## Density and volume per atom across a set of crystals of two elements

Calculations with PBE in VASP provide the density and volume per atom of the 8 crystals of two elements gathered in the table below. Of the quantities in the table, only the mean atomic mass is not a calculated result, being given by the formula of each crystal.

| crystal | density (g/cm³) | volume per atom (Å³) | mean atomic mass (u) |
|---|---|---|---|
| MgH2 (rutile) | 1.4 | 10.21 | 8.77 |
| TiAl2 (Cmmm) | 3.5 | 15.96 | 33.94 |
| KZn3 (Cu3Au type) | 3.8 | 25.43 | 58.81 |
| Ti2Ga3 (Pm-3m) | 4.6 | 21.79 | 60.98 |
| CsV3 (Cu3Au type) | 6.7 | 17.70 | 71.43 |
| ZrTa (Fd-3m) | 11.3 | 20.05 | 136.09 |
| Ta4Ge3 (P6/mmm) | 13.3 | 16.85 | 134.53 |
| AuW (NiAs type) | 16.2 | 19.57 | 190.41 |

The densities range from 1.4 g/cm³ for MgH2 up to 16.2 g/cm³ for AuW. The density broadly follows the mean atomic mass, so that crystals whose mean atomic mass is higher tend to have a density that is higher too. The tendency does not hold everywhere. Compared with Ta4Ge3, ZrTa has the higher mean atomic mass (136.09 u against 134.53 u) but a density that is lower, 11.3 g/cm³ against 13.3 g/cm³. The lower density of ZrTa may seem surprising, given that its atoms are heavier than those of Ta4Ge3. The explanation lies wholly in the volume per atom, which is 20.05 Å³ for ZrTa and only 16.85 Å³ for Ta4Ge3, and density is the mean atomic mass divided by this volume.

Measured volumes are usually a little smaller than those from PBE, so densities from PBE tend to be slightly too low.